**Table of mean nearest-neighbour distance, surface energy, density of states near the Fermi level and work function: films with (10-10) faces that contain tin**

For 7 films with (10-10) faces that contain tin we calculated the mean nearest-neighbour distance, surface energy, density of states near the Fermi level and work function with PBEsol in VASP. The values are set out in the following table.

```
crystal            crystal structure    film  mean nearest-neighbour distance (Å)  surface energy (J/m²)  DOS within 0.2 eV of the Fermi level (states/eV per atom)  work function (eV)
CdAuSn2(10-10)                 P-3m1  15.6 Å                                 2.79                   0.60                                                        0.4                4.19
IrSn(10-10)                NiAs type  10.4 Å                                 2.64                   1.38                                                        0.5                4.49
AgAuPd2Sn2(10-10)              P-3m1   4.0 Å                                 2.64                   0.96                                                        0.5                4.43
PtSn(10-10)                NiAs type   7.1 Å                                 2.68                   1.10                                                        0.5                4.36
Cu3AuSn4(10-10)                P-3m1   7.2 Å                                 2.57                   0.91                                                        0.5                4.28
CoSn(10-10)                   P6/mmm  16.6 Å                                 2.53                   1.42                                                        0.7                4.25
Ni3Sn(10-10)                P6_3/mmc   9.1 Å                                 2.48                   1.58                                                        1.0                4.51
```

Ni3Sn(10-10) shows the highest surface energy in the table, at 1.58 J/m², whilst CdAuSn2(10-10) shows the lowest, at 0.60 J/m². There is a general tendency for the surface energy to be higher where the density of states near the Fermi level is higher. Splitting the table, the 3 crystals that contain gold give a mean surface energy of 0.82 J/m² and the others 1.37 J/m².